# A computational survey of volume per atom and formation energy in crystals that contain indium

This table collects r2SCAN results for the volume per atom and formation energy of 7 crystals that contain indium. I performed the calculations with the unnamed plane-wave code. The mean atomic mass in the table is not a result of the calculations but follows directly from each formula.

```
crystal       structure  volume per atom (Å³)  formation energy (eV/atom)  mean atomic mass (u)
In2Tl2IBr2Cl       P4mm                  33.3                     -0.8922                120.07
Ga2In5As7           R3m                  26.9                     -0.3856                 88.43
In3SbAsP           Pmm2                  29.6                     -0.3110                 95.35
In5Sb2AsP2          R3m                  30.0                     -0.2722                 95.45
AlIn2BAs4            Cm                  23.0                     -0.1524                 70.89
InAg               Imma                  21.0                      0.0131                111.34
Ta7In             Im-3m                  18.3                      0.0473                172.68
```

At the upper end of the formation energy values lies Ta7In with 0.0473 eV/atom. At the lower end lies In2Tl2IBr2Cl with -0.8922 eV/atom. As a rule, though not without exceptions, the crystals with a larger volume per atom are those whose formation energy is lower. An exception: In5Sb2AsP2 has a larger volume per atom than Ga2In5As7 (30.0 Å³ against 26.9 Å³), yet its formation energy of -0.2722 eV/atom is higher than the -0.3856 eV/atom of Ga2In5As7.